## Films that contain indium: minimum direct gap, ionisation energy and electron affinity

We collect here the minimum direct gap, ionisation energy and electron affinity of 18 films that contain indium. HSEsol calculations in VASP provide every value. Before these calculations, the crystal structures had been relaxed with r2SCAN.

| crystal | crystal structure | film | minimum direct gap (eV) | ionisation energy (eV) | electron affinity (eV) |
|---|---|---|---|---|---|
| YSc2InN4(100) | I4/mmm | 4.6 Å | 2.1 | 4.13 | 2.00 |
| ScInO3(0001) | R-3 | 14.3 Å | 4.4 | 7.23 | 2.81 |
| InCdSbS(11-20) | R3m | 4.4 Å | 2.6 | 5.82 | 3.23 |
| GaIn4As5(100) | I-4 | 9.5 Å | 1.4 | 4.97 | 3.71 |
| GaIn2SbAs2(100) | Imm2 | 8.6 Å | 1.6 | 5.31 | 3.74 |
| AlIn2As3(100) | I-4m2 | 8.4 Å | 1.7 | 5.47 | 3.80 |
| AlGa2In2P5(11-20) | R3m | 7.9 Å | 2.3 | 5.85 | 3.88 |
| InAs(11-20) | wurtzite | 8.6 Å | 1.7 | 5.55 | 3.90 |
| Hf2InPt2Sb(110) | I-42d | 4.5 Å | 0.3 | 4.21 | 3.93 |
| GaIn2AsP2(010) | Cc | 18.5 Å | 1.6 | 5.56 | 3.94 |
| Al3In2P5(11-20) | R3m | 8.0 Å | 2.3 | 6.00 | 3.96 |
| ScIn2N3(100) | Cmc2_1 | 16.0 Å | 2.4 | 6.20 | 4.04 |
| GaIn2Sb3(010) | Imm2 | 20.3 Å | 0.7 | 4.86 | 4.12 |
| InCuSe2(110) | I-42d | 8.1 Å | 1.5 | 5.77 | 4.23 |
| InCuSeS(010) | Cc | 11.9 Å | 1.5 | 5.77 | 4.32 |
| Al4InSb4P(100) | I-4 | 9.6 Å | 1.0 | 5.25 | 4.37 |
| Ga2In2SbAs3(010) | Cm | 6.3 Å | 1.1 | 5.33 | 4.55 |
| InN(10-10) | wurtzite | 12.4 Å | 0.9 | 5.77 | 4.92 |

The table shows a tendency for the minimum direct gap to increase along with the ionisation energy. One exception involves InN(10-10) and YSc2InN4(100). Although InN(10-10) has the higher ionisation energy, with 5.77 eV against 4.13 eV, its minimum direct gap of 0.9 eV is smaller than that of YSc2InN4(100), 2.1 eV.